**Computed maximum atomic spin moment and gap between filled and empty levels of point defects in crystals that contain silicon**

We report the maximum atomic spin moment and gap between filled and empty levels of 9 point defects in crystals that contain silicon. All values were obtained from PBE calculations performed with GPAW. The geometries used here were obtained from an earlier relaxation with PBEsol.

```json
[
  {"crystal": "Si2GeN4", "crystal structure": "Cc", "defect": "Cr-doped, cell of 28 atoms", "max. spin moment of an atom (μB)": 1.705, "gap between filled and empty levels (eV)": 0.91},
  {"crystal": "SiO2", "crystal structure": "P4_12_12", "defect": "Si vacancy, cell of 23 atoms", "max. spin moment of an atom (μB)": 0.565, "gap between filled and empty levels (eV)": 0.94},
  {"crystal": "SiGe4SnN8", "crystal structure": "R3m", "defect": "Ge vacancy (4-fold site), cell of 27 atoms", "max. spin moment of an atom (μB)": 0.302, "gap between filled and empty levels (eV)": 0.00},
  {"crystal": "TiSiO4", "crystal structure": "F-43m", "defect": "Sb-doped, cell of 24 atoms", "max. spin moment of an atom (μB)": 0.188, "gap between filled and empty levels (eV)": 0.65},
  {"crystal": "Si3N4", "crystal structure": "P31c", "defect": "N interstitial, cell of 29 atoms", "max. spin moment of an atom (μB)": 0.187, "gap between filled and empty levels (eV)": 0.63},
  {"crystal": "Si2CN4", "crystal structure": "Aea2", "defect": "N-on-C antisite, cell of 28 atoms", "max. spin moment of an atom (μB)": 0.155, "gap between filled and empty levels (eV)": 0.83},
  {"crystal": "TiSiC2", "crystal structure": "P6_3mc", "defect": "Sc-doped, cell of 32 atoms", "max. spin moment of an atom (μB)": 0.081, "gap between filled and empty levels (eV)": 0.00},
  {"crystal": "SiGeSnN4", "crystal structure": "Cc", "defect": "In-doped, cell of 28 atoms", "max. spin moment of an atom (μB)": 0.069, "gap between filled and empty levels (eV)": 0.00},
  {"crystal": "Si7Sn", "crystal structure": "R3", "defect": "Sn vacancy, cell of 31 atoms", "max. spin moment of an atom (μB)": 0.000, "gap between filled and empty levels (eV)": 0.00}
]
```

Crystals with a larger gap between filled and empty levels tend to have a larger maximum atomic spin moment. One departure from the trend concerns the N-on-C antisite in Si2CN4 and the Ge vacancy in SiGe4SnN8: the gap between filled and empty levels of the N-on-C antisite in Si2CN4 is larger (0.83 eV versus 0.00 eV), yet its maximum atomic spin moment (0.155 μB) is smaller than that of the Ge vacancy in SiGe4SnN8 (0.302 μB). Separating the 3 crystals that contain tin from the rest gives mean gap between filled and empty levels values of 0.00 eV and 0.66 eV, respectively.